What follows are 11 lead-doped crystals with their distance to the site's neighbours and substitution energy. Every value comes from our own PET-OMAD-S calculations in UPET.

```json
[
  {"crystal": "TaNb2C3", "crystal structure": "Immm", "defect": "Pb-doped, +2% biaxial strain in the (001) plane, cell of 30 atoms", "mean distance to neighbours (Å)": 2.343, "substitution energy (eV)": 7.18},
  {"crystal": "TaNbC2", "crystal structure": "P-6m2", "defect": "Pb-doped, cell of 36 atoms", "mean distance to neighbours (Å)": 2.510, "substitution energy (eV)": 4.83},
  {"crystal": "Ti3Co3SiGe2", "crystal structure": "P-6", "defect": "Pb-doped, cell of 27 atoms", "mean distance to neighbours (Å)": 2.645, "substitution energy (eV)": 2.40},
  {"crystal": "CdPt5As", "crystal structure": "P4/mmm", "defect": "Pb-doped, cell of 28 atoms", "mean distance to neighbours (Å)": 2.669, "substitution energy (eV)": 1.74},
  {"crystal": "AlInAs2", "crystal structure": "R3m", "defect": "Pb-doped, −1.2% biaxial strain in the (0001) plane, cell of 28 atoms", "mean distance to neighbours (Å)": 2.707, "substitution energy (eV)": 1.10},
  {"crystal": "In2Pt", "crystal structure": "antifluorite", "defect": "Pb-doped, cell of 24 atoms", "mean distance to neighbours (Å)": 2.805, "substitution energy (eV)": 0.57},
  {"crystal": "PtBiSb", "crystal structure": "R3", "defect": "Pb-doped, cell of 24 atoms", "mean distance to neighbours (Å)": 2.809, "substitution energy (eV)": 0.65},
  {"crystal": "Li2CuP", "crystal structure": "P6_3/mmc", "defect": "Pb-doped, cell of 32 atoms", "mean distance to neighbours (Å)": 2.869, "substitution energy (eV)": 2.72},
  {"crystal": "AuSb2", "crystal structure": "Pa-3", "defect": "Pb-doped, cell of 24 atoms", "mean distance to neighbours (Å)": 2.878, "substitution energy (eV)": 0.09},
  {"crystal": "Ga2InBi2Sb", "crystal structure": "P3m1", "defect": "Pb-doped, cell of 24 atoms", "mean distance to neighbours (Å)": 2.997, "substitution energy (eV)": 0.35},
  {"crystal": "Cd6SnSb", "crystal structure": "P4/mmm", "defect": "Pb-doped, cell of 32 atoms", "mean distance to neighbours (Å)": 3.173, "substitution energy (eV)": 0.16}
]
```

The distance to the site's neighbours and the substitution energy mostly move in opposite directions here, with a few crystals out of step. For Pb-doped Li2CuP and Pb-doped AlInAs2 the rule breaks down. The distance to the site's neighbours is 2.869 Å for Pb-doped Li2CuP and 2.707 Å for Pb-doped AlInAs2, while the substitution energy is 2.72 eV for Pb-doped Li2CuP and 1.10 eV for Pb-doped AlInAs2, so the substitution energy of Pb-doped Li2CuP is higher. The 4 crystals that contain antimony have a mean distance to the site's neighbours of 2.964 Å. The others average 2.650 Å.